The table below lists the electronic permittivity, band gap, lattice parameter a and birefringence of 6 crystals of space group R3c, all calculated with r2SCAN+D3(BJ) in the unnamed plane-wave code.

```
crystal  electronic relative permittivity  band gap (eV)   a (Å)  birefringence, extraordinary less ordinary index
MgTiO3                                4.7            3.9  5.0526                                             -0.11
ScAlO3                                3.9            5.3  5.0555                                             -0.06
CdTiO3                                5.7            3.1  5.3409                                             -0.15
AlBiO3                                5.5            3.4  5.3514                                             -0.06
CaTiO3                                5.3            3.2  5.4066                                             -0.08
SrTiO3                                5.5            2.5  5.5115                                             -0.02
```

Of the crystals listed, SrTiO3 has the largest lattice parameter a (5.5115 Å) and MgTiO3 the smallest (5.0526 Å). The lattice parameter a and the band gap tend to move in opposite directions: a larger lattice parameter a mostly goes with a smaller band gap.

The trend does not hold for ScAlO3 and MgTiO3. Although the lattice parameter a of ScAlO3 is larger (5.0555 Å against 5.0526 Å), its band gap of 5.3 eV is larger than the 3.9 eV of MgTiO3. The crystals MgTiO3 and ScAlO3 have nearly the same lattice parameter a (5.0526 Å and 5.0555 Å) but clearly different band gaps (3.9 eV and 5.3 eV). Consider MgTiO3 5.0526 Å, CaTiO3 5.4066 Å, SrTiO3 5.5115 Å. Here a single element moves down its group, and with each step the lattice parameter a becomes larger.